Films with (110) faces and their density of states near the Fermi level and work function

The density of states near the Fermi level and work function shown here for 9 films with (110) faces were obtained by calculation, with PBE as the method and GPAW as the program. The structures used here were not relaxed with the same method. They had been relaxed earlier with PBEsol.

| crystal | crystal structure | film | DOS within 0.2 eV of the Fermi level (states/eV per atom) | work function (eV) |
|---|---|---|---|---|
| PdRh(110) | P4/mmm | 7.7 Å | 1.9 | 5.1 |
| Al3CoPtIr(110) | P4mm | 8.1 Å | 0.6 | 4.9 |
| Al2CoRu(110) | P4/mmm | 10.3 Å | 0.8 | 4.8 |
| Rh(110) | fcc | 5.3 Å | 2.3 | 4.7 |
| Cu(110) | fcc | 5.0 Å | 0.3 | 4.5 |
| InFeCo2(110) | Heusler | 4.2 Å | 1.1 | 4.3 |
| TaC(110) | – | 8 Å, Ta at the surface | 0.4 | 4.0 |
| MgZrGaRu(110) | F-43m | 9.1 Å | 0.7 | 3.5 |
| Ti(110) | fcc | 8.6 Å | 1.5 | 3.3 |

No crystal in the table exceeds PdRh(110) in work function, which reaches 5.1 eV there, and none falls below Ti(110), at 3.3 eV. In this set, the density of states near the Fermi level does not follow the work function in any recognisable way.